This brief covers 11 crystals of two elements. The density, minimum optical phonon frequency, mean nearest-neighbour distance and maximum zone-centre phonon frequency without LO shift in the table come from my revPBE calculations in the unnamed code.

```
crystal	structure	density (g/cm³)	min. optical phonon at Γ (cm⁻¹)	mean nearest-neighbour distance (Å)	max. phonon at Γ, no LO shift (cm⁻¹)
TaAu7	Im-3m	17.66	-47.39	2.877	130
Ta2O5	Cmmm	7.34	-89.10	1.954	813
NiRu	P4/mmm	10.55	171.16	2.602	221
HfO2	fluorite	10.40	205.77	2.218	555
HfO2	Pbca	9.70	76.63	2.122	745
Si3Sn	P-4m2	3.47	101.15	2.467	436
MgTe	NiAs type	4.61	87.29	3.012	293
SnO2	P4_2/nmc	6.85	63.54	2.050	672
HfO2	P4_2/nmc	10.01	-38.05	2.072	638
MoP	WC type	7.18	386.13	2.468	394
TiO2	P4_2/mnm	4.08	-140.42	1.966	755
```

I find the highest maximum zone-centre phonon frequency without LO shift for Ta2O5 (813 cm⁻¹) and the lowest for TaAu7 (130 cm⁻¹). I see a tendency for a higher maximum zone-centre phonon frequency without LO shift to go with a smaller mean nearest-neighbour distance. It is not without exceptions. Compare HfO2 (Pbca) with SnO2: HfO2 (Pbca) has the higher maximum zone-centre phonon frequency without LO shift (745 cm⁻¹ versus 672 cm⁻¹), but a mean nearest-neighbour distance (2.122 Å) that is larger than that of SnO2 (2.050 Å).

revPBE tends to overestimate volumes slightly. The densities here are correspondingly slightly too low. A negative phonon frequency in the table denotes an imaginary one. It indicates that the structure, in this form, is not stable.